### Worked example: density, elastic constant C11 and bulk modulus of crystals of space group P3m1 that contain selenium

In the table that follows, each of 10 crystals of space group P3m1 that contain selenium is listed with its density, elastic constant C11 and bulk modulus, as calculated in UPET 0.3.1 with PET-MAD-S 1.6.

| crystal | density (g/cm³) | C11 (GPa) | bulk modulus (GPa) |
|---|---|---|---|
| Zn2Cd2HgSe5 | 6.0 | 74 | 51.49 |
| Mg2Hg2TeSe3 | 5.7 | 64 | 43.96 |
| Cd4Te2SeS | 5.5 | 65 | 44.01 |
| Zn2TeSe | 5.5 | 88 | 52.60 |
| Zn3TeSe2 | 5.4 | 93 | 55.37 |
| Cd4SeS3 | 5.0 | 79 | 57.32 |
| MgCd5Se3S3 | 4.8 | 77 | 53.78 |
| MgCd3Se2S2 | 4.6 | 76 | 53.77 |
| Mg3Zn4CdSe8 | 4.5 | 82 | 52.81 |
| Mg3Zn3Se2S4 | 3.5 | 96 | 61.14 |

There is a general tendency for the bulk modulus to be higher in crystals whose elastic constant C11 is higher, even if not every pair follows it. One exception is Zn2TeSe compared with MgCd5Se3S3. Its elastic constant C11 of 88 GPa exceeds the 77 GPa of MgCd5Se3S3, while its bulk modulus of 52.60 GPa is lower than the 53.78 GPa of MgCd5Se3S3. Among the crystals, 4 contain tellurium. Their mean bulk modulus is 48.98 GPa, against 55.05 GPa for the others.